**Calculated volume per atom and maximum atomic spin moment of crystals of space group C2/m**

The table below lists the volume per atom and maximum atomic spin moment of 7 crystals of space group C2/m, calculated with PBE+D3(BJ) in GPAW 26.7.0.

| crystal | volume per atom (Å³) | max. spin moment of an atom (μB) |
|---|---|---|
| CrBr2 | 26.033 | 3.434 |
| Mn5SbO12 | 11.345 | 2.848 |
| VPt2Te2Se4 | 21.611 | 1.525 |
| VPt2Se6 | 20.003 | 1.416 |
| HfVSe4 | 21.678 | 1.184 |
| VSn2Se4S2 | 22.426 | 1.156 |
| Hf2VS6 | 19.970 | 0.981 |

At 26.033 Å³, the volume per atom of CrBr2 is the largest in the table, while Mn5SbO12 has the smallest, 11.345 Å³. The volume per atom and the maximum atomic spin moment show no clear relation in this table.